12 crystals that contain nitrogen. Columns: density, longitudinal speed of sound and Young's modulus. Values calculated with MACE-MPA-0, run in MACE.

<table>
<tr><th>crystal</th><th>structure</th><th>density (g/cm³)</th><th>longitudinal speed of sound (km/s)</th><th>Young's modulus (GPa)</th></tr>
<tr><td>Ta5Nb3N8</td><td>Amm2</td><td>12.43</td><td>6.844</td><td>448.27</td></tr>
<tr><td>CrMo2N3</td><td>R-3c</td><td>8.38</td><td>8.343</td><td>437.18</td></tr>
<tr><td>Nb2VCN2</td><td>Immm</td><td>7.39</td><td>7.356</td><td>299.30</td></tr>
<tr><td>LuY2N3</td><td>Immm</td><td>7.60</td><td>6.520</td><td>293.82</td></tr>
<tr><td>V4CN3</td><td>Cmmm</td><td>6.15</td><td>8.373</td><td>276.96</td></tr>
<tr><td>ScAlGa2N4</td><td>Cmmm</td><td>5.59</td><td>7.814</td><td>273.33</td></tr>
<tr><td>ZrTiNbN3</td><td>Imm2</td><td>6.90</td><td>7.494</td><td>242.81</td></tr>
<tr><td>ZrTaNb5N7</td><td>Cm</td><td>8.76</td><td>6.703</td><td>208.06</td></tr>
<tr><td>Sc3TlN</td><td>Pm-3m</td><td>6.49</td><td>5.624</td><td>186.41</td></tr>
<tr><td>TaW5N6</td><td>P3m1</td><td>13.75</td><td>4.273</td><td>137.98</td></tr>
<tr><td>Ba3PN</td><td>Pm-3m</td><td>4.86</td><td>3.639</td><td>51.74</td></tr>
<tr><td>In6Sb5N</td><td>P31m</td><td>5.78</td><td>3.581</td><td>51.65</td></tr>
</table>

Crystals with a higher longitudinal speed of sound mostly have a higher Young's modulus as well. Counterexample: longitudinal speed of sound of V4CN3 is higher than that of Ta5Nb3N8 (8.373 km/s, 6.844 km/s), yet the Young's modulus of V4CN3 is lower (276.96 GPa, 448.27 GPa). Longitudinal speed of sound is almost the same for CrMo2N3 and V4CN3, 8.343 km/s and 8.373 km/s. Young's modulus differs clearly: 437.18 GPa and 276.96 GPa. Of all entries, V4CN3 has the highest longitudinal speed of sound and In6Sb5N the lowest (8.373 km/s and 3.581 km/s).